Crystals of space group P31m that contain phosphorus: volume per atom, density, shear modulus and longitudinal speed of sound

The rows hold 14 crystals of space group P31m that contain phosphorus. Their volume per atom, density, shear modulus and longitudinal speed of sound are calculated values, obtained with GFN1-xTB in tblite.

```
crystal	volume per atom (Å³)	density (g/cm³)	shear modulus (GPa)	longitudinal speed of sound (km/s)
B6PN5	6.848	3.352	279.9	14.39
B6P5N	10.778	3.001	155.9	11.47
B6AsP2N3	9.228	3.655	157.3	10.73
B6As2PN3	9.493	4.194	139.6	9.83
Al5GaP6	21.598	2.502	37.2	6.82
Al6As3P2N	19.614	3.264	31.4	5.87
Al5GaAs3P3	21.668	3.336	33.4	5.81
Al6SbAs3P2	21.928	3.599	29.8	5.52
AlGa2In3P6	23.947	4.026	31.6	5.30
Ga5InAs3P3	23.399	4.619	32.8	4.86
In6P5N	24.937	4.760	24.9	4.58
AlGa2In3As3P3	24.073	4.763	25.6	4.55
In6SbAs2P3	28.103	5.187	17.6	3.99
In6As3P2N	25.195	5.435	17.9	3.90
```

Sort the rows by volume per atom, and the longitudinal speed of sound mostly falls. Compare B6P5N with B6AsP2N3. The volume per atom is 10.778 Å³ for B6P5N and 9.228 Å³ for B6AsP2N3. The longitudinal speed of sound is 11.47 km/s and 10.73 km/s. So B6P5N has the larger volume per atom and yet the higher longitudinal speed of sound. A calculation like this says nothing about synthesis. Some of these crystals exist only on paper.